## Crystals of four elements: calculated maximum atomic spin moments

Listed below are 11 crystals of four elements together with their maximum atomic spin moments, as calculated with PBE using SIESTA 5.4.2. The mean atomic mass follows from the chemical formula, so it does not depend on the calculations.

| crystal | max. spin moment of an atom (μB) | mean atomic mass (u) |
|---|---|---|
| KLaCrO4 (I4mm) | 1.90 | 42.00 |
| Ca2LaIrO6 (R-3) | 1.04 | 50.73 |
| Y2TiCuO6 (P2_1/m) | 0.02 | 38.52 |
| Ba2VSbO6 (Fm-3m) | 0.00 | 54.34 |
| CaCoAgAs2 (I-4m2) | 1.29 | 71.34 |
| MgVPBr (P4/mmm) | 2.91 | 46.53 |
| LiLaVO4 (P4/nmm) | 0.89 | 37.26 |
| Ba2MnMoO6 (Fm-3m) | 4.31 | 52.15 |
| SrVCdO4 (I4mm) | 0.80 | 45.00 |
| CoNiCuPt (P4mm) | 1.77 | 94.06 |
| Ba2YCo4O8 (Cmmm) | 2.10 | 48.49 |

The largest maximum atomic spin moment in the table belongs to Ba2MnMoO6 (4.31 μB), the smallest to Ba2VSbO6 (0.00 μB). Knowing the mean atomic mass of a crystal in this table gives no clear indication of its maximum atomic spin moment.